We computed shear modulus, formation energy, bulk modulus and maximum zone-centre phonon frequency without LO shift with PET-MAD-S 1.6 in UPET 0.3.1 for 9 crystals that contain indium, and the table gives the results.

```
crystal	structure	shear modulus (GPa)	formation energy (eV/atom)	bulk modulus (GPa)	max. phonon at Γ, no LO shift (cm⁻¹)
Sc3Al2InN6	P3m1	61	-1.4489	160	780.26
Al5Ga2InAs6N2	Pm	48	-0.5196	81	658.16
InB2Sb2As	I-4m2	15	0.2344	50	645.91
Ti3InN4	Pm-3m	142	-1.2587	258	614.20
In2AsP	R3m	26	-0.3723	60	298.06
In6Se7	P2_1/m	19	-0.6459	39	222.23
InMo3	Fm-3m	35	0.3389	205	214.14
La2MgInAg4	P4/mmm	6	-0.3298	61	164.40
In3SbAs2	P2/m	30	-0.0907	59	161.85
```

At one end of the bulk modulus range we find Ti3InN4 with 258 GPa, and at the other end In6Se7 with 39 GPa. The shear modulus and the bulk modulus move in the same direction for most of these crystals, with a higher shear modulus generally meaning a higher bulk modulus. Look at In6Se7 and La2MgInAg4 to see that the rule is not strict: In6Se7 has a higher shear modulus (19 GPa against 6 GPa), but a lower bulk modulus (39 GPa against 61 GPa). The 3 crystals that contain nitrogen have a mean bulk modulus of 166 GPa, and the others one of 79 GPa.